Band gap, ionisation energy and electron affinity of films that contain aluminium

The band gap, ionisation energy and electron affinity given here for 15 films that contain aluminium are results of PBEsol calculations carried out with VASP 6.6.1.

| crystal | crystal structure | film | band gap (eV) | ionisation energy (eV) | electron affinity (eV) |
|---|---|---|---|---|---|
| Al5Ga3B2N10(11-20) | – | 8 Å, B at the surface | 2.2 | 5.34 | 3.130 |
| AlGaAsN(11-20) | R3m | 3.5 Å | 2.2 | 5.51 | 3.305 |
| Al4SbP3(11-20) | R3m | 4.0 Å | 1.9 | 5.73 | 3.821 |
| AlB3PN3(010) | Cm | 5.6 Å | 1.6 | 5.36 | 3.726 |
| Al5Ga3In2N10(11-20) | – | 8 Å, In at the surface | 1.4 | 5.27 | 3.904 |
| AlGaInN3(010) | Cm | 9.7 Å | 1.2 | 5.51 | 4.315 |
| Al2GaInP4(11-20) | P3m1 | 5.9 Å | 1.1 | 5.66 | 4.552 |
| AlIn2AsP2(010) | Cm | 10.3 Å | 1.0 | 5.23 | 4.274 |
| Al2In2S5O(100) | C2 | 18.1 Å | 0.9 | 5.69 | 4.799 |
| Al6SbAs3P2(010) | Cm | 12.1 Å | 0.6 | 5.13 | 4.483 |
| Al2GaBSb2As2(010) | Cm | 10.0 Å | 0.6 | 5.07 | 4.440 |
| Al2InN3(10-10) | – | 8 Å, In at the surface | 0.5 | 4.81 | 4.282 |
| Li2AlCuAs2(11-20) | R3m | 8.3 Å | 0.5 | 3.92 | 3.442 |
| Sc5AlN6(100) | C2/m | 6.6 Å | 0.3 | 3.28 | 2.947 |
| AlGaSbP(11-20) | R3m | 6.1 Å | 0.0 | 5.05 | 5.014 |

Where the band gap is larger, the ionisation energy is usually higher too. This does not hold for Al5Ga3B2N10(11-20) and Al2In2S5O(100). The band gap of Al5Ga3B2N10(11-20) is larger, 2.2 eV against 0.9 eV, while its ionisation energy is lower, 5.34 eV against 5.69 eV.